**Calculated ionisation energy and minimum direct gap for films that contain gallium**

For 13 films that contain gallium, we calculated the ionisation energy and minimum direct gap with r2SCAN in GPAW 26.7.0, and the results are collected below. Structures were not relaxed in these runs but taken from a prior relaxation with PBE.

| crystal | crystal structure | film | ionisation energy (eV) | minimum direct gap (eV) |
|---|---|---|---|---|
| Ga3BiAs2(100) | I-4m2 | 8.5 Å | 4.52 | 0.498 |
| Ga5Sb2As3(110) | – | 10 Å, Sb at the surface | 4.72 | 0.957 |
| AlGa2SbAs2(11-20) | P3m1 | 8.3 Å | 5.17 | 1.581 |
| GaAs(110) | zinc blende | 12.2 Å | 5.20 | 1.265 |
| LiGaAsI(11-20) | R3m | 6.2 Å | 5.21 | 1.115 |
| Al5Ga5In5As9P6(010) | – | 10 Å, P at the surface | 5.36 | 1.318 |
| GaInAs2(11-20) | P3m1 | 6.3 Å | 5.47 | 1.540 |
| GaP(110) | zinc blende | 7.8 Å | 5.66 | 2.179 |
| AlGaAsN(11-20) | P3m1 | 3.6 Å | 5.74 | 2.618 |
| Ga5AsP4(100) | Imm2 | 3.9 Å | 5.81 | 2.178 |
| GaN(10-10) | wurtzite | 13.9 Å | 5.95 | 1.978 |
| AgGaS2(110) | I-42d | 10.2 Å | 6.19 | 1.980 |
| Ga2O3(0001) | R-3c | 9.1 Å | 7.23 | 3.309 |

The ionisation energy and the minimum direct gap go roughly together in this table, in that a higher ionisation energy usually comes with a larger minimum direct gap. One exception is GaN(10-10) against GaP(110): GaN(10-10) has the higher ionisation energy (5.95 eV against 5.66 eV), yet its minimum direct gap is smaller, at 1.978 eV compared with 2.179 eV. AgGaS2(110) and AlGaAsN(11-20) go against the tendency as well. With 6.19 eV, AgGaS2(110) has the higher ionisation energy (the figure for AlGaAsN(11-20) is 5.74 eV), but at 1.980 eV its minimum direct gap is smaller than that of AlGaAsN(11-20), 2.618 eV. Averaged over the 9 entries that contain arsenic, the ionisation energy comes to 5.24 eV, against 6.26 eV for the remaining crystals. In this set, Ga3BiAs2(100) has the lowest ionisation energy, at 4.52 eV, and Ga2O3(0001) the highest ionisation energy, at 7.23 eV.